For 12 crystals that contain oxygen, the minimum direct gap and formation energy were calculated with PBEsol, using the unnamed plane-wave code, and are collected in the table below.

| crystal | structure | minimum direct gap (eV) | formation energy (eV/atom) |
|---|---|---|---|
| ZrHf3O8 | Amm2 | 4.45 | -3.5147 |
| ZrHfO4 | C2/m | 4.32 | -3.4985 |
| SrHfO3 | I4/mcm | 4.09 | -3.4175 |
| Ba2ZrTiO6 | Pmm2 | 2.72 | -3.2933 |
| Na2La2Ti3O10 | I4/mmm | 2.24 | -3.0930 |
| TiSiO4 | P2_1 | 4.13 | -2.9328 |
| La2TiCdO6 | Fm-3m | 2.17 | -2.7189 |
| MgSiO3 | Imm2 | 4.57 | -2.6899 |
| Rb2KNb3O9 | P3m1 | 2.56 | -2.5553 |
| NaMgAlO3 | C2/c | 2.56 | -2.3210 |
| Si3Sn9O16 | C222 | 1.14 | -1.7779 |
| GaInO3 | Pnma | 1.78 | -1.7417 |

Crystals with a higher formation energy tend to have a smaller minimum direct gap, though not without exception. An exception can be seen in MgSiO3 and SrHfO3. With a formation energy of -2.6899 eV/atom against -3.4175 eV/atom, MgSiO3 has the higher formation energy, and still its minimum direct gap is larger: 4.57 eV against 4.09 eV for SrHfO3.